Table of formation energy, refractive index at 193 nm and reflectance at 589 nm for crystals that contain nickel

This section reports calculated values of the formation energy, refractive index at 193 nm and reflectance at 589 nm for 13 crystals that contain nickel. All calculations were carried out in VASP 6.6.1 at the PBEsol level.

```
crystal      structure  formation energy (eV/atom)  refractive index at 193 nm  reflectance at 589 nm (%)
CoNi7            Fm-3m                      0.0066                         1.0                         69
Nb2Ni5Pd5         Pmmm                     -0.2448                         1.0                         64
V2Ni5Pd5          Pmmm                     -0.1599                         1.0                         72
Ta2Ni5Pd5         Pmmm                     -0.2854                         1.1                         60
TiAlNi6           Pmm2                     -0.4253                         1.3                         61
Ni3Pt       Cu3Au type                     -0.0651                         1.4                         71
TiNiO3             R-3                     -2.1645                         1.5                         31
V2MnGa2Ni3       Pn-3m                     -0.3081                         1.6                         56
Co2NiCuO4         P2/m                     -0.9358                         1.7                         48
Ti2FeNiO6           R3                     -2.2233                         1.7                         29
NiIrGe2         Pmc2_1                     -0.3664                         1.8                         50
NiIrGe2         P2_1/c                     -0.3691                         1.8                         51
Mn4Al5Ni        P4/mmm                     -0.3328                         2.0                         50
```

A comparison of group means shows that the 3 crystals that contain palladium average 1.0 in refractive index at 193 nm, and the others 1.6. The data suggest an inverse link between reflectance at 589 nm and refractive index at 193 nm, in the sense that a lower refractive index at 193 nm is mostly found together with a higher reflectance at 589 nm. Against this tendency, NiIrGe2 (P2_1/c) has a higher reflectance at 589 nm than TiNiO3 (51 % and 31 %) but a higher refractive index at 193 nm (1.8 and 1.5). Mn4Al5Ni and Ti2FeNiO6 also depart from the tendency. The reflectance at 589 nm of Mn4Al5Ni is higher (50 % compared with 29 %), but its refractive index at 193 nm is higher, at 2.0 against 1.7 for Ti2FeNiO6.